**Computed values of Fermi velocity, product of resistivity and mean free path, density of states near the Fermi level and Drude plasma energy for crystals with the bcc structure**

The table below contains 7 crystals with the bcc structure, together with their Fermi velocity, product of resistivity and mean free path, density of states near the Fermi level and Drude plasma energy as calculated in SIESTA with PBE.

```
crystal,mean Fermi velocity (×10⁵ m/s),resistivity × mean free path (×10⁻¹⁶ Ω m²),DOS within 0.2 eV of the Fermi level (states/eV per atom),Drude plasma energy (eV)
Y,2.7,8.4,2.55,4.3
K,9.5,22.2,0.65,4.6
Li,8.4,9.3,0.47,6.8
V,3.9,3.5,1.79,8.0
Mo,7.9,6.1,0.63,8.5
Pb,12.8,7.9,0.60,9.2
Sn,14.4,6.1,0.59,11.0
```

The Fermi velocity broadly runs against the density of states near the Fermi level: where the density of states near the Fermi level is higher, the Fermi velocity is mostly lower. An exception is found in Pb and Li: although the density of states near the Fermi level of Pb is higher (0.60 states/eV per atom against 0.47 states/eV per atom), its Fermi velocity is higher than that of Li (12.8 ×10⁵ m/s against 8.4 ×10⁵ m/s). Among these crystals, the density of states near the Fermi level of Y is the highest, at 2.55 states/eV per atom. That of Li is the lowest, at 0.47 states/eV per atom.